### The density of states near the Fermi level, maximum shift of a host atom, defect formation energy and outward shift of the neighbours of point defects in crystals that contain aluminium

Listed here are 8 point defects in crystals that contain aluminium with their density of states near the Fermi level, maximum shift of a host atom, defect formation energy and outward shift of the neighbours, all calculated with PBEsol using the unnamed code.

| crystal | crystal structure | defect | DOS within 0.4 eV of the Fermi level (states/eV per atom) | max. shift of a host atom (Å) | defect formation energy (eV) | mean outward shift of neighbours (Å) |
|---|---|---|---|---|---|---|
| Ti2Al3Co | Pmm2 | Al vacancy (site 2 of 6), cell of 47 atoms | 0.800 | 0.47 | 2.2 | −0.07 |
| Al8Mo3 | C2/m | Mo vacancy (11-fold site), cell of 32 atoms | 0.288 | 0.20 | 1.3 | −0.01 |
| Zn3Al2Pt3 | Pm | Zn vacancy (next to 3 Al, 6 Pt and 4 Zn), cell of 31 atoms | 0.311 | 0.14 | 1.0 | −0.04 |
| CrAl | P4/nmm | Cr vacancy, cell of 31 atoms | 0.593 | 0.13 | 2.1 | −0.06 |
| ZrAl3 | I4/mmm | Zr-on-Al antisite (site 1 of 3), cell of 40 atoms | 0.370 | 0.08 | 3.8 | 0.04 |
| Al3NiRu | I4mm | Ru-on-Ni antisite, cell of 25 atoms | 0.311 | 0.06 | −0.2 | 0.00 |
| Y2Al4FeGe2 | I4/mmm | Ge-on-Al antisite, cell of 36 atoms | 0.375 | 0.06 | 0.1 | 0.00 |
| Al2CoNi | P2_1 | Ni-on-Co antisite, cell of 32 atoms | 0.667 | 0.02 | −0.4 | 0.01 |

At 0.04 Å, the outward shift of the neighbours of the Zr-on-Al antisite in ZrAl3 is the largest in the table. The outward shift of the neighbours of the Al vacancy in Ti2Al3Co, at −0.07 Å, is the smallest. The outward shifts of the neighbours and maximum shifts of a host atom broadly run in opposite directions: crystals with a larger outward shift of the neighbours mostly show a smaller maximum shift of a host atom. One departure from the tendency involves the Mo vacancy in Al8Mo3 and the Cr vacancy in CrAl. Although the Mo vacancy in Al8Mo3 has the larger outward shift of the neighbours of the two, at −0.01 Å against −0.06 Å, its maximum shift of a host atom of 0.20 Å is larger than the 0.13 Å of the Cr vacancy in CrAl. All defects are taken to be neutral, with energies referred to exchange of atoms with the pure elements.